Below are SCAN values of band gaps for 14 crystals that contain arsenic, obtained with VASP. The underlying crystal structures were obtained by relaxation with PBEsol. The column of mean atomic mass follows directly from each formula.

```json
[
  {"crystal": "Li3AsO4", "structure": "Pmn2_1", "mean atomic mass (u)": 19.97, "band gap (eV)": 4.73},
  {"crystal": "Al3As2P", "structure": "Cmc2_1", "mean atomic mass (u)": 43.63, "band gap (eV)": 2.13},
  {"crystal": "GaAlAs2", "structure": "Pmn2_1", "mean atomic mass (u)": 61.64, "band gap (eV)": 1.53},
  {"crystal": "Al2Ga3As2P3", "structure": "R3m", "mean atomic mass (u)": 50.59, "band gap (eV)": 1.49},
  {"crystal": "Mg6AsP3", "structure": "R-3m", "mean atomic mass (u)": 31.37, "band gap (eV)": 0.86},
  {"crystal": "Ga5SbAs2P2", "structure": "I-4m2", "mean atomic mass (u)": 68.22, "band gap (eV)": 0.72},
  {"crystal": "Ga2InAs2P", "structure": "I-4m2", "mean atomic mass (u)": 72.51, "band gap (eV)": 0.68},
  {"crystal": "In3As2P", "structure": "Imm2", "mean atomic mass (u)": 87.55, "band gap (eV)": 0.25},
  {"crystal": "Hf4As4C", "structure": "I4/mmm", "mean atomic mass (u)": 113.96, "band gap (eV)": 0.00},
  {"crystal": "Y3As2P", "structure": "Immm", "mean atomic mass (u)": 74.59, "band gap (eV)": 0.00},
  {"crystal": "Ga4As2PN", "structure": "Amm2", "mean atomic mass (u)": 59.21, "band gap (eV)": 0.00},
  {"crystal": "In3AsPN", "structure": "Imm2", "mean atomic mass (u)": 77.39, "band gap (eV)": 0.00},
  {"crystal": "BaMgAsCl", "structure": "P4/nmm", "mean atomic mass (u)": 68.00, "band gap (eV)": 0.00},
  {"crystal": "Al2Ga5As6N", "structure": "Cm", "mean atomic mass (u)": 61.87, "band gap (eV)": 0.00}
]
```

Band gap and mean atomic mass tend to move in opposite directions across the table. An exception is Ga2InAs2P: its band gap is larger than that of Ga4As2PN (0.68 eV against 0.00 eV), yet its mean atomic mass is higher (72.51 u against 59.21 u).